## Crystals that contain calcium: Debye temperature, Fermi velocity and bulk modulus

The table holds Debye temperature, Fermi velocity and bulk modulus for 6 crystals that contain calcium. The values come from PBEsol calculations run in VASP. No calculation lies behind the mean atomic mass. The formula fixes it.

| crystal | elastic Debye temperature (K) | mean Fermi velocity (×10⁵ m/s) | bulk modulus (GPa) | mean atomic mass (u) |
|---|---|---|---|---|
| CaSi (Cmcm) | 472.19 | 3.73 | 56.9 | 34.08 |
| CaCd (CsCl type) | 232.61 | 7.03 | 36.3 | 76.24 |
| CaCdAu2 (Heusler) | 161.94 | 9.42 | 78.4 | 136.61 |
| Ca2LiGa (Heusler) | 334.59 | 3.28 | 30.7 | 39.20 |
| Ca2HgSb (Heusler) | 166.01 | 5.68 | 40.6 | 100.63 |
| CaGe2 (I4/mmm) | 246.19 | 8.94 | 55.7 | 61.78 |

The two orders, by Debye temperature and by mean atomic mass, are exact reverses of each other. The highest Debye temperature in the table belongs to CaSi (472.19 K), the lowest to CaCdAu2 (161.94 K).